### Calculated mean nearest-neighbour distance and Fermi velocity for crystals that contain niobium

The table lists mean nearest-neighbour distance and Fermi velocity for 19 crystals that contain niobium. All values were calculated with PBEsol in Quantum ESPRESSO.

| crystal | mean nearest-neighbour distance (Å) | mean Fermi velocity (×10⁵ m/s) |
|---|---|---|
| Nb3Si (Cu3Au type) | 2.8458 | 3.348 |
| ScNb3 (P2/m) | 2.8117 | 3.101 |
| TiNb (CsCl type) | 2.7905 | 3.987 |
| Nb2WMo (Cmmm) | 2.7589 | 6.968 |
| NbWMo (P3m1) | 2.7413 | 7.699 |
| TaNbMo2 (Pmmm) | 2.7403 | 6.939 |
| NbAg (Cmmm) | 2.7355 | 5.333 |
| NbAl3 (Cmmm) | 2.7282 | 5.220 |
| NbW2 (Fmmm) | 2.7252 | 8.299 |
| NbAu2 (P6/mmm) | 2.6874 | 5.973 |
| NbCoRhRu (Pmmm) | 2.6497 | 4.003 |
| NbV (Cmmm) | 2.6335 | 4.193 |
| Nb2CrFe (P4/mmm) | 2.6334 | 3.005 |
| ScNbNi2 (Pm) | 2.5898 | 2.077 |
| TiNbCu2 (P4mm) | 2.5777 | 3.579 |
| Nb2AsP (Imm2) | 2.5420 | 3.137 |
| Nb2CN (Imm2) | 2.1915 | 3.470 |
| NbVN2 (P4/mmm) | 2.1223 | 4.875 |
| NbSiCN (R3m) | 2.0405 | 4.745 |

No clear pattern links the Fermi velocity to the mean nearest-neighbour distance in this set. Of all entries, NbW2 has the highest Fermi velocity (8.299 ×10⁵ m/s). ScNbNi2 has the lowest (2.077 ×10⁵ m/s).